A table of band gaps for crystals of space group C2/m

We calculated the band gaps of 8 crystals of space group C2/m with WC. The calculations used ABINIT. The table gives the results. Structural relaxation was done separately, with r2SCAN. The mean atomic mass follows directly from the composition. It is not computed.

| crystal | mean atomic mass (u) | band gap (eV) |
|---|---|---|
| Hf4Ti4C5 | 74.27 | 0.00 |
| HfPtSn2Se8 | 103.56 | 0.16 |
| V2Zn2O7 | 31.33 | 2.03 |
| V2ZnO6 | 29.25 | 2.22 |
| LuGaO3 | 58.54 | 3.14 |
| Si3SnO8 | 27.58 | 3.39 |
| LiN3 | 12.24 | 3.67 |
| NaN3 | 16.25 | 4.03 |

The band gap ranges from 0.00 eV for Hf4Ti4C5 to 4.03 eV for NaN3. A trend links the two properties. When the mean atomic mass is higher, the band gap is usually smaller. HfPtSn2Se8 and Hf4Ti4C5 go against this trend. The mean atomic mass of HfPtSn2Se8 is higher (103.56 u against 74.27 u). Yet its band gap is larger: 0.16 eV against 0.00 eV.